**Calculated maximum atomic spin moments for crystals that contain tantalum**

For 13 crystals that contain tantalum, we calculated the maximum atomic spin moments with PBE in FLEUR, and the results are listed in the table. The structures used here had already been relaxed with another method, PBEsol. Do not confuse the mean atomic mass with the calculated values. It is taken from the formula.

```
crystal        structure  mean atomic mass (u)  max. spin moment of an atom (μB)
Sc2TaNbFe2Ru2       P4mm                  84.7                               0.3
TiTa3O8             P2/m                  59.9                               0.3
TaIr2MoSi2        Pmc2_1                 119.6                               0.4
TaVS2               R-3m                  74.0                               0.4
Ba2TaRuO6         P4/mmm                  65.3                               0.7
Ta3VC2          P6_3/mmc                 103.0                               0.9
TaCo3             I4/mmm                  89.4                               0.9
TaVCo6              Cmme                  73.2                               1.1
Ta4CoRuMo2          R-3m                 134.5                               1.1
TiTaV2O8            P2/m                  38.2                               1.2
Ta2VMn3Sn2          Amm2                 101.9                               1.9
TaMnC              I-4m2                  82.6                               2.1
Ba2TaFeO6         P4/mmm                  60.7                               3.4
```

The mean atomic mass and the maximum atomic spin moment of these crystals do not follow each other in any clear way. A similar mean atomic mass does not mean a similar maximum atomic spin moment. For TiTa3O8 the values are 59.9 u and 0.3 μB, for Ba2TaFeO6 they are 60.7 u and 3.4 μB.